**Table of gap between filled and empty levels and defect formation energy for point defects in crystals that contain oxygen**

Calculations with PBEsol in GPAW give the gap between filled and empty levels and defect formation energy listed below for 7 point defects in crystals that contain oxygen.

| crystal | crystal structure | defect | gap between filled and empty levels (eV) | defect formation energy (eV) |
|---|---|---|---|---|
| TiO2 | I4_1/amd | H interstitial, cell of 31 atoms | 0.00 | 0.3 |
| As2O5 | Fdd2 | O vacancy (site 3 of 3), cell of 27 atoms | 1.45 | 2.3 |
| LuTaO4 | P2/c | Ta vacancy, cell of 23 atoms | 0.00 | 17.4 |
| BaSrTi2O6 | Pmm2 | Sr-on-Ti antisite, cell of 30 atoms | 2.33 | 7.5 |
| AlCuO2 | R-3m | Al-on-Cu antisite, +0.8% biaxial strain in the (0001) plane, cell of 28 atoms | 0.45 | −0.4 |
| MgCdSn2O6 | R3 | Cd-on-Sn antisite (site 2 of 2), cell of 40 atoms | 0.24 | 5.2 |
| MgZnO2 | P3m1 | O vacancy (next to 1 Mg and 3 Zn), cell of 35 atoms | 2.05 | 4.3 |

Knowing the defect formation energy of a crystal in this table gives no clear indication of its gap between filled and empty levels. The defects are neutral, and their energies refer to atoms exchanged with the pure elements.